Effective electron mass and minimum direct gap across crystals that contain aluminium

VASP 6.6.1 calculations with r2SCAN+D4 gave the effective electron mass and minimum direct gap of the 13 crystals that contain aluminium set out in the table. These runs used structures relaxed previously with PBEsol. No calculation was needed for the mean atomic mass, which is fixed by the formula.

| crystal | electron mass (mₑ) | mean atomic mass (u) | minimum direct gap (eV) |
|---|---|---|---|
| AlBN2 (R3m) | 0.42 | 16.45 | 4.5 |
| AlB4N5 (R3m) | 0.50 | 14.03 | 4.5 |
| Mg3Al2O6 (R3m) | 0.37 | 20.26 | 4.5 |
| Al5GaN6 (P3m1) | 0.31 | 24.06 | 4.0 |
| AlB2N3 (Imm2) | 0.40 | 15.10 | 3.8 |
| AlGa2BN4 (P-42m) | 0.29 | 29.16 | 3.4 |
| AlGaIn2O6 (R3) | 0.26 | 42.23 | 3.0 |
| AlGaCu2O4 (P-3m1) | 0.56 | 35.97 | 2.6 |
| Al4AsP3 (R3m) | 0.33 | 34.47 | 2.6 |
| Al2Ga2AsP3 (Pm) | 0.30 | 45.16 | 1.7 |
| InAlN2 (R3m) | 0.16 | 42.45 | 1.3 |
| AlIn2N3 (Imm2) | 0.13 | 49.77 | 1.0 |
| Al2GaInSb4 (Pmm2) | 0.14 | 90.69 | 1.0 |

By and large, the minimum direct gap falls as the mean atomic mass rises. Crystals whose mean atomic mass is higher tend to have a minimum direct gap that is smaller. Compare Mg3Al2O6 and AlB2N3. Although Mg3Al2O6 has the higher mean atomic mass (20.26 u, with 15.10 u for AlB2N3), its minimum direct gap is larger, at 4.5 eV against 3.8 eV. With a mean atomic mass of 42.23 u, AlGaIn2O6 is very near InAlN2 at 42.45 u. The minimum direct gap is another matter: 3.0 eV against 1.3 eV.